## Crystals that contain oxygen: band gap, volume per atom, density and formation energy

This table covers 14 crystals that contain oxygen. It shows the band gap, volume per atom, density and formation energy of each. The values were computed with r2SCAN+rVV10, using the unnamed code.

| crystal | structure | band gap (eV) | volume per atom (Å³) | density (g/cm³) | formation energy (eV/atom) |
|---|---|---|---|---|---|
| Yb3SnO | Pm-3m | 0.0 | 21.16 | 10.26 | −1.8375 |
| Ba2TaBiO6 | Fm-3m | 2.9 | 15.78 | 8.01 | −2.8207 |
| Si3CO8 | P3m1 | 5.7 | 14.97 | 2.07 | −2.3526 |
| Ba4MgZr5O15 | Cmmm | 3.5 | 14.49 | 5.82 | −3.4855 |
| Nb5SbO6 | I4/mmm | 0.0 | 13.13 | 7.19 | −1.9206 |
| SrHfTiPbO6 | Pmmm | 2.7 | 12.93 | 7.92 | −3.1317 |
| CaLa2MnO6 | R-3 | 3.1 | 12.87 | 6.05 | −3.2514 |
| KLi3PbO4 | P-1 | 2.1 | 12.11 | 5.04 | −1.7208 |
| SrLaTi2O6 | I-42m | 0.0 | 11.94 | 5.81 | −3.5963 |
| SrCaTi2O6 | Pmm2 | 2.4 | 11.68 | 4.54 | −3.4983 |
| SrVO3 | cubic perovskite | 0.0 | 11.24 | 5.51 | −3.1004 |
| Hf2SiGeO8 | I-4 | 5.2 | 9.96 | 8.14 | −3.1740 |
| MgCO3 | R-3c | 5.8 | 9.17 | 3.05 | −2.2743 |
| MgCo2O4 | Cmcm | 1.0 | 8.45 | 5.79 | −1.7728 |

Knowing the band gap does not help to predict the formation energy for these crystals. Of all crystals here, KLi3PbO4 has the highest formation energy. Its value is −1.7208 eV/atom. The lowest formation energy is that of SrLaTi2O6, at −3.5963 eV/atom.